The table lists the density and lattice parameter a of 6 crystals of space group P-62m that contain nitrogen, which we calculate with r2SCAN in GPAW.

```
crystal,density (g/cm³),a (Å)
TaN,14.25,5.20
HfTa5N6,14.02,5.23
Ta5NbN6,13.18,5.20
Ta5VN6,12.97,5.16
TaNb5N6,9.51,5.13
TaNb4VN6,9.08,5.06
```

- The lattice parameter a ranges from 5.06 Å for TaNb4VN6 to 5.23 Å for HfTa5N6.
- Crystals with a larger lattice parameter a tend to have a higher density as well, although the trend is not strict.
- The tendency does not hold for HfTa5N6 and TaN. With a lattice parameter a of 5.23 Å, HfTa5N6 exceeds TaN (5.20 Å) in this respect, but its density of 14.02 g/cm³ is lower than that of TaN, which is 14.25 g/cm³.